The following values are calculated, not measured: formation energy, refractive index at 589 nm, volume per atom and median optical transition energy for 13 crystals that contain germanium, obtained with r2SCAN in VASP 6.6.1.

<table>
<tr><th>crystal</th><th>structure</th><th>formation energy (eV/atom)</th><th>refractive index at 589 nm</th><th>volume per atom (Å³)</th><th>median optical transition energy (eV)</th></tr>
<tr><td>Mg2Ag4GeSnSe8</td><td>C2</td><td>-0.569</td><td>3.027</td><td>26.6</td><td>4.726</td></tr>
<tr><td>Mo3Si4Ge2</td><td>C2</td><td>-0.280</td><td>4.956</td><td>13.9</td><td>2.845</td></tr>
<tr><td>GeSiO3</td><td>cubic perovskite</td><td>-1.822</td><td>2.645</td><td>9.2</td><td>6.413</td></tr>
<tr><td>Ge3Te2Se</td><td>I4/mmm</td><td>-0.023</td><td>3.496</td><td>25.2</td><td>1.294</td></tr>
<tr><td>MgGe2SeS2</td><td>I4/mmm</td><td>-0.587</td><td>4.621</td><td>19.9</td><td>2.470</td></tr>
<tr><td>Mg3BeGe4P8</td><td>C2</td><td>-0.344</td><td>3.618</td><td>20.9</td><td>4.698</td></tr>
<tr><td>GeO2</td><td>Pbca</td><td>-1.801</td><td>1.989</td><td>9.7</td><td>11.270</td></tr>
<tr><td>ZnGeO3</td><td>R3c</td><td>-1.730</td><td>2.090</td><td>9.5</td><td>10.301</td></tr>
<tr><td>ZnGeO3</td><td>R-3</td><td>-1.794</td><td>2.010</td><td>9.9</td><td>10.659</td></tr>
<tr><td>MgBe3Ge4P8</td><td>C2</td><td>-0.314</td><td>3.621</td><td>18.6</td><td>4.858</td></tr>
<tr><td>GeSnO4</td><td>I-4</td><td>-1.609</td><td>1.714</td><td>18.8</td><td>9.568</td></tr>
<tr><td>Li8GeSnO8</td><td>Amm2</td><td>-2.131</td><td>1.769</td><td>10.0</td><td>10.252</td></tr>
<tr><td>ZrGeO3</td><td>cubic perovskite</td><td>-2.194</td><td>3.272</td><td>13.9</td><td>4.754</td></tr>
</table>

At the upper end of the refractive index at 589 nm values is Mo3Si4Ge2 with 4.956. At the lower end is GeSnO4 with 1.714. As a rule, though not without exceptions, a higher median optical transition energy goes together with a lower refractive index at 589 nm in this table. Compare ZnGeO3 (R-3) with GeSnO4. The median optical transition energy is 10.659 eV for ZnGeO3 (R-3) and 9.568 eV for GeSnO4, so it is higher for ZnGeO3 (R-3), yet the refractive index at 589 nm of ZnGeO3 (R-3), 2.010, is higher than the 1.714 of GeSnO4. For the 7 crystals that contain oxygen, the refractive index at 589 nm averages 2.213. The remaining crystals average 3.890.